For 8 crystals of four elements, the density and volume per atom were calculated with r2SCAN using VASP 6.6.1, and the results are given in the table.

| crystal | structure | density (g/cm³) | volume per atom (Å³) |
|---|---|---|---|
| MnNi9PdPt | P4mm | 10.52 | 11.6 |
| HfTaGeO6 | Imm2 | 9.53 | 10.2 |
| La2Al4Ag3Pd3 | Amm2 | 7.39 | 19.3 |
| ZnPbSbAs | I2_12_12_1 | 6.55 | 29.8 |
| ZrTi2NbSi4 | Pmmm | 5.18 | 15.7 |
| Ga2InAsP2 | P3m1 | 4.72 | 22.9 |
| Sr7CaIn2Bi2 | Fmm2 | 4.48 | 40.2 |
| Al2In2SbP3 | Amm2 | 4.13 | 25.1 |

- An inverse relation between density and volume per atom is seen: the crystals with a higher density mostly show a smaller volume per atom.
- An exception to this tendency is provided by ZnPbSbAs and Ga2InAsP2: ZnPbSbAs has the higher density of the two (6.55 g/cm³ against 4.72 g/cm³), yet its volume per atom (29.8 Å³) is larger than that of Ga2InAsP2 (22.9 Å³).
- That ZnPbSbAs is denser than Ga2InAsP2 despite its larger volume per atom follows from the mean atomic mass: 117.3 u for ZnPbSbAs, compared with 65.2 u for Ga2InAsP2.